### Worked example: ionisation energy, minimum direct gap and electron affinity of films with (11-20) faces

We start with a table of 7 films with (11-20) faces. Its columns show the ionisation energy, minimum direct gap and electron affinity, each calculated with CP2K at the PBE+D4 level. Before these calculations, the crystal structures were relaxed with a different method, PBE.

```
crystal	crystal structure	film	ionisation energy (eV)	minimum direct gap (eV)	electron affinity (eV)
ZnHgTeSe(11-20)	R3m	8.8 Å	5.13	1.1	4.0
TeO3(11-20)	R-3c	7.6 Å	8.61	0.3	8.3
BaMg2P2(11-20)	P-3m1	8.8 Å	4.20	1.5	2.7
NaAuTe(11-20)	P6_3/mmc	7.1 Å	4.99	1.4	3.6
Hg2SeS(11-20)	P3m1	8.7 Å	5.63	0.9	4.7
MgHg2SeS2(11-20)	P3m1	6.4 Å	5.79	1.3	4.5
Al2CS(11-20)	R-3m	6.4 Å	4.75	0.7	4.3
```

The minimum direct gap and the electron affinity tend to move in opposite directions in this table, although not without exception. Not every pair follows this. The electron affinity of Hg2SeS(11-20) (4.7 eV) is larger than that of Al2CS(11-20) (4.3 eV), even though Hg2SeS(11-20) has a larger minimum direct gap, 0.9 eV against 0.7 eV. Of the crystals in the table, BaMg2P2(11-20) has the largest minimum direct gap, at 1.5 eV, and TeO3(11-20) has the smallest, at 0.3 eV.